Using PBE in the unnamed code, we obtain the shear modulus and minimum optical phonon frequency of 10 crystals that contain nitrogen. The table below lists the results.

```
crystal,structure,shear modulus (GPa),min. optical phonon at Γ (cm⁻¹)
Ti3Sn3N8,P-6,31.3,61.35
Hf3Si3N8,P-6,44.0,27.30
Sc2GaN3,P3m1,50.3,73.84
Sc3GaIn2N6,R3,52.2,104.11
Ti2AlN3,P6_3mc,78.0,88.79
Sc5In2N7,C2/m,121.0,108.84
YSc2AlN4,R3m,121.4,116.39
TiNb3C2N2,P-6m2,123.7,106.61
ZrTaN2,P-6m2,163.6,135.36
TaW2MoN4,P3m1,218.5,80.65
```

ZrTaN2 has the highest minimum optical phonon frequency in the table, 135.36 cm⁻¹, and Hf3Si3N8 has the lowest, 27.30 cm⁻¹. Crystals with a higher shear modulus tend to have a higher minimum optical phonon frequency as well, though the relation is not strict. The tendency does not hold for TaW2MoN4 and Sc5In2N7. With 218.5 GPa against 121.0 GPa, TaW2MoN4 has the higher shear modulus, yet its minimum optical phonon frequency is lower: 80.65 cm⁻¹ against 108.84 cm⁻¹.